**Maximum zone-centre phonon frequency without LO shift and shear modulus of crystals of three elements**

What follows are the calculated maximum zone-centre phonon frequency without LO shift and shear modulus of 11 crystals of three elements. The method was PW91, and the program was SIESTA.

```
crystal,"max. phonon at Γ, no LO shift (cm⁻¹)",shear modulus (GPa)
KBaI3 (P4/mbm),124.9,3
BaPI (Cc),179.3,9
Na3BrCl2 (P-6m2),241.2,9
HgCdTe2 (P3m1),145.2,14
Li2InNi (F-43m),417.7,27
ScInO3 (R3c),611.7,67
Al2NiRh (P4/mmm),391.7,80
AlInO3 (R3m),636.4,86
RuWO4 (Cmmm),745.9,103
BaTiO3 (cubic perovskite),466.7,112
TaNbC2 (P4/mmm),610.5,230
```

The shear modulus spans a range from 3 GPa for KBaI3 to 230 GPa for TaNbC2. As a rule, the shear modulus is higher where the maximum zone-centre phonon frequency without LO shift is higher.

The tendency does not hold for ScInO3 and BaTiO3. Of the two, ScInO3 has the higher maximum zone-centre phonon frequency without LO shift, at 611.7 cm⁻¹ compared with 466.7 cm⁻¹. But its shear modulus of 67 GPa is lower than the 112 GPa of BaTiO3. Take ScInO3 and TaNbC2. Their maximum zone-centre phonon frequency without LO shift is almost equal, at 611.7 cm⁻¹ and 610.5 cm⁻¹. Yet the shear modulus is 67 GPa for one and 230 GPa for the other.